Crystals that contain tungsten: calculated minimum optical phonon frequency, volume per atom and Young's modulus

For 7 crystals that contain tungsten, we calculated the minimum optical phonon frequency, volume per atom and Young's modulus using GFN1-xTB as implemented in tblite 0.8.0, and the results are collected here.

<table>
<tr><th>crystal</th><th>min. optical phonon at Γ (cm⁻¹)</th><th>volume per atom (Å³)</th><th>Young's modulus (GPa)</th></tr>
<tr><td>V3WC4 (P-3m1)</td><td>90.08</td><td>9.197</td><td>292.2</td></tr>
<tr><td>Ti5WC3 (Cm)</td><td>129.23</td><td>12.257</td><td>222.9</td></tr>
<tr><td>Ir7W (Fm-3m)</td><td>62.20</td><td>15.264</td><td>321.4</td></tr>
<tr><td>TaW7 (P2/m)</td><td>76.43</td><td>16.732</td><td>396.1</td></tr>
<tr><td>TaW6 (I4/mmm)</td><td>90.13</td><td>16.775</td><td>380.6</td></tr>
<tr><td>NbW6 (Fmmm)</td><td>44.20</td><td>16.919</td><td>347.4</td></tr>
<tr><td>TaW7 (Cmmm)</td><td>41.48</td><td>17.027</td><td>357.9</td></tr>
</table>

The volume per atom is largest for TaW7 (Cmmm) (17.027 Å³) and smallest for V3WC4 (9.197 Å³). Crystals with a higher minimum optical phonon frequency tend to have a smaller volume per atom.

TaW6 and Ir7W go against this trend: TaW6 has the higher minimum optical phonon frequency of the two (90.13 cm⁻¹ against 62.20 cm⁻¹), yet its volume per atom is larger (16.775 Å³ against 15.264 Å³). For the 3 crystals that contain tantalum, the volume per atom averages 16.845 Å³. The other crystals average 13.409 Å³. The minimum optical phonon frequency hardly separates V3WC4 (90.08 cm⁻¹) from TaW6 (90.13 cm⁻¹), whereas the volume per atom does (9.197 Å³ versus 16.775 Å³).